Below are 11 films with (11-20) faces with their mean nearest-neighbour distance, minimum direct gap and electron affinity. All values are calculated: PBE, run in GPAW.

```
crystal            crystal structure   film  mean nearest-neighbour distance (Å)  minimum direct gap (eV)  electron affinity (eV)
Al2TeC(11-20)                    R3m  5.5 Å                               2.1059                      0.2                   4.165
Cd2SeS(11-20)                   R-3m  8.0 Å                               2.5867                      0.3                   4.923
AlGa2Sb2As(11-20)               P3m1  6.5 Å                               2.5815                      0.5                   4.640
GaIn2As3(11-20)                 P3m1  8.5 Å                               2.5686                      0.9                   4.055
InBP2(11-20)                    P3m1  3.7 Å                               2.0414                      0.9                   4.362
ZnCdO2(11-20)                   P3m1  6.9 Å                               1.9871                      0.9                   4.881
Sc2CS(11-20)                    P3m1  5.7 Å                               2.1612                      1.0                   2.501
LiScS2(11-20)                   R-3m  5.5 Å                               2.4759                      1.0                   3.847
AlInSbP(11-20)                   R3m  8.6 Å                               2.4883                      1.1                   3.962
CsRbI2(11-20)                   R-3m  5.4 Å                               3.5913                      3.7                   1.700
BaSrF4(11-20)                   R-3m  8.6 Å                               2.5072                      5.5                   0.965
```

Where the electron affinity is larger, the minimum direct gap is mostly smaller. Compare ZnCdO2(11-20) and Al2TeC(11-20). The electron affinity of ZnCdO2(11-20) is larger (4.881 eV against 4.165 eV), but its minimum direct gap, 0.9 eV, is larger than that of Al2TeC(11-20), 0.2 eV. The minimum direct gap is largest for BaSrF4(11-20), with 5.5 eV, and smallest for Al2TeC(11-20), with 0.2 eV.